**Calculated minimum direct gaps of crystals that contain aluminium**

Calculations with G0W0@r2SCAN, carried out in VASP 6.6.1, provide the minimum direct gaps of the 9 crystals that contain aluminium listed in the table below. Structural relaxation had been carried out beforehand with r2SCAN, and the resulting structures were used without further change. The mean atomic mass requires no calculation. It is obtained from the formula of each crystal.

```json
[
  {"crystal": "Al2O3 (C2/m)", "mean atomic mass (u)": 20.4, "minimum direct gap (eV)": 7.990},
  {"crystal": "AlGa2N3 (Imm2)", "mean atomic mass (u)": 34.7, "minimum direct gap (eV)": 4.051},
  {"crystal": "Mg2TaAlO6 (Fm-3m)", "mean atomic mass (u)": 35.3, "minimum direct gap (eV)": 3.352},
  {"crystal": "Sc2AlInN4 (C2/m)", "mean atomic mass (u)": 36.0, "minimum direct gap (eV)": 3.068},
  {"crystal": "AlGa2P3 (I-4m2)", "mean atomic mass (u)": 43.2, "minimum direct gap (eV)": 2.608},
  {"crystal": "GaAl3As4 (P-43m)", "mean atomic mass (u)": 56.3, "minimum direct gap (eV)": 2.041},
  {"crystal": "Al3In2As4P (Imm2)", "mean atomic mass (u)": 64.1, "minimum direct gap (eV)": 1.972},
  {"crystal": "Al6Sb3As2P (Cm)", "mean atomic mass (u)": 59.0, "minimum direct gap (eV)": 1.592},
  {"crystal": "Al3GaSb4 (P-43m)", "mean atomic mass (u)": 79.7, "minimum direct gap (eV)": 1.421}
]
```

As a general tendency, rather than a rule, the crystals with a larger minimum direct gap are those with a lower mean atomic mass. The tendency does not hold for Al3In2As4P and Al6Sb3As2P. The minimum direct gap is 1.972 eV for Al3In2As4P and 1.592 eV for Al6Sb3As2P, but the mean atomic mass of Al3In2As4P, 64.1 u, is higher than the 59.0 u of Al6Sb3As2P. Separating the 3 crystals that contain arsenic from the remainder gives mean values of the minimum direct gap of 1.868 eV and 3.748 eV, respectively. Some of the crystals considered here exist only on paper, and calculations of this kind cannot reveal which of them can be made.